**Computed minimum optical phonon frequency and elastic constant C12 for crystals that contain silver**

Listed below are the minimum optical phonon frequency and elastic constant C12 of 16 crystals that contain silver, as calculated with SevenNet-l3i5 in SevenNet 0.13.0. The column for mean atomic mass comes straight from the formula of each crystal, not from the calculations.

| crystal | structure | min. optical phonon at Γ (cm⁻¹) | mean atomic mass (u) | C12 (GPa) |
|---|---|---|---|---|
| Al2CuAgO4 | P-6m2 | 53.7 | 36.2 | 84.83 |
| YAgF4 | R-3m | 59.5 | 45.5 | 57.99 |
| Al7Co4Ag3 | P3m1 | 24.8 | 53.4 | 99.99 |
| Mg3Ag2P2Se | P4/mmm | −48.9 | 53.7 | 52.95 |
| YAgO2 | R-3m | 86.4 | 57.2 | 59.10 |
| LiTa2AgO6 | R3 | 70.6 | 57.3 | 55.78 |
| TaAg2SbO6 | R-3 | 72.7 | 61.4 | 120.75 |
| MgZnAgGe | F-43m | 80.5 | 67.5 | 66.22 |
| GaNiCuAg | F-43m | 135.6 | 75.0 | 132.99 |
| AlCo2Ag2Sb | P3m1 | 76.0 | 80.4 | 90.50 |
| GaCu2Ag4Si | R-3m | 27.3 | 82.0 | 104.00 |
| TiAgRu2 | Heusler | −93.9 | 89.5 | 148.40 |
| Mn2AgAuAs2 | P-4m2 | 18.2 | 94.1 | 125.31 |
| AlAgPtRu2 | I4mm | 67.4 | 106.4 | 153.38 |
| AgAu2Sb | P-6m2 | 25.8 | 155.9 | 85.63 |
| Ta6AgAu | Pm-3 | 28.3 | 173.8 | 139.44 |

Crystals with a higher mean atomic mass mostly have a higher elastic constant C12 as well, though the rule does not hold for every pair. One exception is AgAu2Sb: its mean atomic mass is higher than that of GaNiCuAg (155.9 u against 75.0 u), yet its elastic constant C12 is lower, at 85.63 GPa against 132.99 GPa. Similar mean atomic mass (53.4 u for Al7Co4Ag3, 53.7 u for Mg3Ag2P2Se) goes here with a clearly different elastic constant C12 (99.99 GPa and 52.95 GPa). Of all entries, AlAgPtRu2 has the highest elastic constant C12 (153.38 GPa) and Mg3Ag2P2Se the lowest (52.95 GPa).

Phonon frequencies below zero in this table are imaginary frequencies written with a minus sign. They show that the structure is not stable in this form.